Minimum direct gap and longitudinal speed of sound of crystals that contain hydrogen

For 15 crystals that contain hydrogen, we calculated the minimum direct gap and longitudinal speed of sound with PBEsol, using VASP 6.6.1. The results are collected in the following table.

```
crystal       structure  minimum direct gap (eV)  longitudinal speed of sound (km/s)
CsTiTlH6           P3m1                    1.602                                 2.6
CsH           CsCl type                    2.497                                 2.7
Cs3HF2             Immm                    3.337                                 2.7
PbHCl            P4/nmm                    2.152                                 3.3
NaAgH2O2           Pma2                    1.357                                 3.4
KPTeH2O3             Cm                    3.009                                 3.4
BaHF       half-Heusler                    3.709                                 4.2
MgH4Cl2O2          C2/m                    5.425                                 4.3
SrAlSnH            P3m1                    1.220                                 4.4
CuH            wurtzite                    1.416                                 5.0
Mg3H2Cl4         I4/mmm                    3.743                                 5.0
CaGeBH             P3m1                    1.722                                 6.6
CaMgFeH6          F-43m                    1.514                                 7.0
LiH           rock salt                    2.724                                10.8
BeH2             rutile                    4.292                                12.7
```

The highest longitudinal speed of sound in the table belongs to BeH2, with 12.7 km/s, and the lowest to CsTiTlH6, with 2.6 km/s. Knowing the minimum direct gap of a crystal here does not tell you much about its longitudinal speed of sound. Among the entries, 3 crystals contain caesium. Their longitudinal speed of sound averages 2.7 km/s, and that of the other crystals 5.8 km/s. Not all of these crystals may be possible to make, and calculations of this kind can't tell us which. Some exist only on paper.